For 9 crystals that contain phosphorus we have calculated the effective hole mass and effective electron mass with PBE+D3, using SIESTA, and the results are collected in the following table. The geometry of each crystal comes from an earlier relaxation with PBE, which is a different method from the one used here. The mean atomic mass needs no calculation of this kind, since the formula determines it.

```
crystal          hole mass (mₑ)  electron mass (mₑ)  mean atomic mass (u)
AlIn5P6 (P31m)            0.198               0.079                 65.58
Ga3In4P7 (R3m)            0.147               0.066                 63.23
Ga10SbAsP8 (Pm)           0.189               0.088                 57.09
Al5As4P (R3m)             0.256               0.330                 46.56
AlGa4P5 (I-4)             0.230               0.330                 46.07
Al3As2P (P3m1)            0.270               0.328                 43.63
Al2AsP (R3m)              0.274               0.324                 39.96
InB2P3 (R3)               0.348               0.372                 38.23
Al5InP6 (P31m)            0.405               0.336                 36.30
```

A larger effective electron mass mostly goes together with a larger effective hole mass in this table, although some crystals depart from this. The tendency does not hold for AlGa4P5 and Al2AsP. Here the crystal with the larger effective electron mass, AlGa4P5 (0.330 mₑ against 0.324 mₑ), has the smaller effective hole mass: 0.230 mₑ against 0.274 mₑ. Among the 3 crystals that contain gallium, the mean effective electron mass is 0.161 mₑ. The remaining crystals have a mean of 0.295 mₑ. Compare Al5As4P and Al5InP6, whose effective electron mass values, 0.330 mₑ and 0.336 mₑ, nearly coincide. The effective hole mass is 0.256 mₑ for Al5As4P and 0.405 mₑ for Al5InP6, a clear difference.